### Crystals that contain molybdenum and their formation energy and volume per atom

The table below lists formation energy and volume per atom for 7 crystals that contain molybdenum. All values were calculated with PBE in GPAW 26.7.0.

| crystal | formation energy (eV/atom) | volume per atom (Å³) |
|---|---|---|
| MoSn2 (I4/mmm) | 0.13 | 19.826 |
| NiMo (P2/m) | 0.05 | 13.308 |
| Ni4Mo (I4/m) | −0.09 | 11.682 |
| TiRu4Mo3 (Cmmm) | −0.15 | 14.734 |
| NbW2Mo3C6 (P3m1) | −0.20 | 10.602 |
| WMo7N8 (P3m1) | −0.39 | 10.103 |
| NbV2MoO8 (Pmmm) | −2.24 | 10.998 |

Crystals with a larger volume per atom mostly have a higher formation energy as well. It is a tendency, not a strict rule. TiRu4Mo3 is one case that doesn't fit. Its volume per atom of 14.734 Å³ is larger than the 13.308 Å³ of NiMo. Its formation energy of −0.15 eV/atom is lower than the 0.05 eV/atom of NiMo. MoSn2 comes out with the largest volume per atom, 19.826 Å³. At the other end is WMo7N8, with 10.103 Å³.